For each of 13 crystals of space group Fmmm, the table shows the volume per atom, bulk modulus and density. These figures were computed with MACE-MPA-0, using MACE.

```
crystal        volume per atom (Å³)  bulk modulus (GPa)  density (g/cm³)
HfGeO4                        26.52               77.01            3.288
Sr3CaAs2H2                    25.20               38.77            3.746
TiTa2Al9                      15.36              151.74            5.879
Pd3PtS4                       19.28              102.92            6.918
Pd2SeO                        16.82              100.86            7.595
MnFe4Co6Ni4Pd                 11.65              162.64            8.665
FeCo7                         11.08              178.21            8.775
NbMo2                         16.44              275.33            9.588
Nb2Re                         16.96              265.86           12.142
NbW2Mo2                       16.27              311.31           13.321
Cr2Pd3Pt3                     15.08              201.60           13.885
Nb2W3                         16.84              293.91           14.541
Ta4V                          17.40              194.53           14.786
```

Among these crystals, NbW2Mo2 has the highest bulk modulus (311.31 GPa) and Sr3CaAs2H2 the lowest bulk modulus (38.77 GPa). Where the bulk modulus is higher, the density is mostly higher too. NbMo2 and Ta4V go against this. Although NbMo2 has the higher bulk modulus of the two (275.33 GPa and 194.53 GPa), its density of 9.588 g/cm³ is lower than the 14.786 g/cm³ of Ta4V. Likewise, TiTa2Al9 has a higher bulk modulus than Pd2SeO (151.74 GPa against 100.86 GPa), while its density is lower (5.879 g/cm³ against 7.595 g/cm³). Of the crystals listed, 4 contain niobium. Their mean bulk modulus is 286.60 GPa, while the remaining crystals average 134.25 GPa.